VASP was used with PBEsol to calculate the band gap, mean nearest-neighbour distance and effective electron mass of the 10 crystals that contain nitrogen tabulated below. The column giving mean atomic mass is obtained from each formula and is not an outcome of the calculations.

| crystal | structure | mean atomic mass (u) | band gap (eV) | mean nearest-neighbour distance (Å) | electron mass (mₑ) |
|---|---|---|---|---|---|
| YSc4In2N7 | R3m | 42.60 | 0.7 | 2.2715 | 0.5 |
| ZnAl6SiN8 | Pm | 22.96 | 2.8 | 1.8482 | 0.3 |
| Y2AlIn3N6 | Cm | 52.77 | 0.6 | 2.1889 | 0.1 |
| RbInH8N4 | P4/n | 18.88 | 2.4 | 1.2448 | 0.4 |
| AlBN2 | Pca2_1 | 16.45 | 4.3 | 1.6626 | 0.7 |
| Li9PN2 | R-3m | 10.12 | 1.0 | 1.9955 | 0.4 |
| Ga3AlN4 | Pm | 36.52 | 2.4 | 1.9216 | 0.2 |
| LiAgH4N2 | Fdd2 | 18.36 | 2.7 | 1.2693 | 0.7 |
| GePN3 | Amm2 | 29.12 | 0.7 | 1.6860 | 0.4 |
| MgSi2SnN4 | Cm | 31.90 | 0.8 | 1.8336 | 0.5 |

The largest band gap in the table belongs to AlBN2 (4.3 eV), and the smallest to Y2AlIn3N6 (0.6 eV). In most cases, the entries with a higher mean atomic mass are those with a smaller band gap. The trend does not hold for ZnAl6SiN8 and Li9PN2. Although ZnAl6SiN8 has the higher mean atomic mass of the two (22.96 u versus 10.12 u), its band gap of 2.8 eV is larger than that of Li9PN2 (1.0 eV). The mean band gap is 2.5 eV for the 4 crystals that contain aluminium and 1.4 eV for those that do not. As is usual for PBEsol, the calculated band gaps here are likely to be smaller than measured values. Not every crystal in this data set has necessarily been made. The calculations do not settle that question, and some entries are purely theoretical.